Mean nearest-neighbour distance and bulk modulus for crystals that contain hafnium

Calculations with MACE-MPA-0+D3(BJ) in MACE gave the mean nearest-neighbour distance and bulk modulus shown here. The table contains 13 crystals that contain hafnium.

| crystal | mean nearest-neighbour distance (Å) | bulk modulus (GPa) |
|---|---|---|
| HfTiO4 (Pmc2_1) | 1.91 | 88.55 |
| ZrHfBr8 (P2) | 2.55 | 11.28 |
| Hf4TeSe6S (P3m1) | 2.63 | 26.95 |
| Zr2Hf3S10 (C2/m) | 2.54 | 47.31 |
| Hf2SeS3 (P3m1) | 2.55 | 40.07 |
| HfSn2Se6 (C2/m) | 2.70 | 26.63 |
| HfO2 (Pca2_1) | 2.07 | 221.68 |
| Ba2Zr3HfSn2O12 (Cm) | 2.17 | 143.09 |
| ZrHfBr4Cl4 (P2) | 2.47 | 12.62 |
| HfSnSe2S2 (Cm) | 2.60 | 32.86 |
| Hf4SeS7 (P3m1) | 2.54 | 43.13 |
| CeHfO4 (P4/mmm) | 2.24 | 221.53 |
| Zr3Hf3Si2O16 (F222) | 1.90 | 242.11 |

The largest value of the bulk modulus is 242.11 GPa, for Zr3Hf3Si2O16. The smallest is 11.28 GPa, for ZrHfBr8. The bulk modulus and the mean nearest-neighbour distance tend to move in opposite directions. Where the bulk modulus is higher, the mean nearest-neighbour distance is mostly smaller. Hf2SeS3 and ZrHfBr4Cl4 go against this tendency. Hf2SeS3 has the higher bulk modulus of the two (40.07 GPa against 12.62 GPa). Yet its mean nearest-neighbour distance is larger (2.55 Å against 2.47 Å). The 5 crystals that contain oxygen have a mean bulk modulus of 183.39 GPa. The other crystals have a mean of 30.11 GPa.